Calculations with PBEsol in Quantum ESPRESSO 7.5 were carried out for 11 crystals that contain calcium, and the resulting elastic constant C11, mean nearest-neighbour distance and longitudinal speed of sound are collected below.

| crystal | C11 (GPa) | mean nearest-neighbour distance (Å) | longitudinal speed of sound (km/s) |
|---|---|---|---|
| CaMoN2 (P6_3/mmc) | 442 | 2.184 | 8.6 |
| CaTiO3 (cubic perovskite) | 367 | 2.080 | 9.2 |
| CaTeO4 (I4_1/a) | 159 | 1.944 | 5.1 |
| CaPd2 (cubic Laves) | 154 | 2.845 | 4.7 |
| CaZn3O4 (P-43m) | 147 | 2.012 | 5.8 |
| CaPd2Ge2 (I4/mmm) | 142 | 2.644 | 4.4 |
| SrCa2AsN (P4/mmm) | 141 | 2.589 | 5.8 |
| CaPbF4 (R-3m) | 110 | 2.384 | 4.5 |
| Ca2AgSb (Heusler) | 82 | 3.217 | 4.1 |
| CaCu2SnSe4 (I-42m) | 69 | 2.491 | 3.7 |
| CaHg (CsCl type) | 64 | 3.219 | 3.1 |

Values of the elastic constant C11 range from 64 GPa for CaHg to 442 GPa for CaMoN2. On the whole, the longitudinal speed of sound is higher where the elastic constant C11 is higher, although the tendency is not strict. The tendency does not hold for CaPd2 compared with SrCa2AsN. With elastic constant C11 values of 154 GPa and 141 GPa, their longitudinal speeds of sound are 4.7 km/s and 5.8 km/s, so the longitudinal speed of sound of CaPd2 is lower.